The mean nearest-neighbour distance and density of states near the Fermi level of crystals of space group Pm-3m

The table collects calculated mean nearest-neighbour distance and density of states near the Fermi level for 10 crystals of space group Pm-3m. The method was MS2, and the program GPAW 26.7.0. The mean atomic mass is not a result of the calculations. It follows directly from the chemical formula.

| crystal | mean nearest-neighbour distance (Å) | mean atomic mass (u) | DOS within 0.2 eV of the Fermi level (states/eV per atom) |
|---|---|---|---|
| Te | 3.1333 | 127.60 | 0.6 |
| Bi | 3.2158 | 208.98 | 0.5 |
| In | 2.9984 | 114.82 | 0.5 |
| CaC6 | 1.5253 | 16.02 | 0.5 |
| Ge | 2.6608 | 72.63 | 0.4 |
| Ga4C | 2.3324 | 58.18 | 0.4 |
| CaP6 | 2.3249 | 32.27 | 0.4 |
| SrP6 | 2.3255 | 39.07 | 0.4 |
| LaB6 | 1.8516 | 29.11 | 0.1 |
| YB6 | 1.8204 | 21.97 | 0.1 |

Of all the crystals listed, Bi has the largest mean nearest-neighbour distance (3.2158 Å) and CaC6 the smallest (1.5253 Å). The order of the crystals by mean nearest-neighbour distance is the same as their order by mean atomic mass, with no exceptions at all.